# Films with (001) faces and their work function and surface energy

The work function and surface energy were calculated for 7 films with (001) faces. The method is PBEsol. The program is GPAW.

| crystal | crystal structure | film | work function (eV) | surface energy (J/m²) |
|---|---|---|---|---|
| CdSe(001) | rock salt | 8.5 Å | 5.0 | 0.34 |
| SnAs(001) | rock salt | 8.6 Å | 4.3 | 0.49 |
| CaSi(001) | Cmcm | 7.7 Å | 3.5 | 0.93 |
| Pd(001) | fcc | 11.6 Å | 5.2 | 1.89 |
| HfC(001) | rock salt | 4.6 Å | 3.1 | 2.09 |
| MnP(001) | Pnma | 5.8 Å | 5.0 | 2.46 |
| MoB(001) | Cmcm | 7.7 Å | 4.4 | 3.85 |

The work function and the surface energy show no clear relation in this table. The surface energy is highest for MoB(001) (3.85 J/m²) and lowest for CdSe(001) (0.34 J/m²).